### Overview of band gaps in crystals that contain calcium

VASP calculations at the MS2 level provide the band gaps listed here for 17 crystals that contain calcium. Relaxation of the structures had been done with PBE in advance. The mean atomic mass is not a calculated result but follows from the formula.

```
crystal,mean atomic mass (u),band gap (eV)
SrCaCd2O4 (P4/mmm),52.06,0.000
CaCd2PbO4 (P4/mmm),67.01,0.000
CaSnS3 (P4mm),50.99,0.000
Ca2InGe (Fmmm),66.90,0.000
CaAgAs (P-62m),74.29,0.000
CaMg (Imma),32.19,0.000
CaTiS3 (P4mm),36.83,0.497
CaCu2O2 (I4_1/amd),39.83,1.559
BaCaTi2O6 (P4mm),36.91,2.046
CaCrO4 (I4_1/amd),26.01,2.419
Ca2ZrTiO6 (P4/mmm),31.52,2.750
Ca3Al2N4 (C2/c),25.58,2.845
CaMoO4 (I4_1/a),33.34,3.540
CaO (rock salt),28.04,4.059
CaCdF4 (P4/mmm),38.08,4.335
Ca2SeSO6 (Pmn2_1),28.72,4.680
CaF2 (Pnma),26.02,7.699
```

Where the band gap is larger, the mean atomic mass tends to be lower. Not every pair follows this. For CaCdF4, the band gap is larger than for CaCrO4 (4.335 eV against 2.419 eV), but the mean atomic mass is higher (38.08 u against 26.01 u). A further exception is CaCu2O2: its band gap of 1.559 eV is larger than the 0.000 eV of CaMg, yet its mean atomic mass, 39.83 u, is higher than that of CaMg (32.19 u).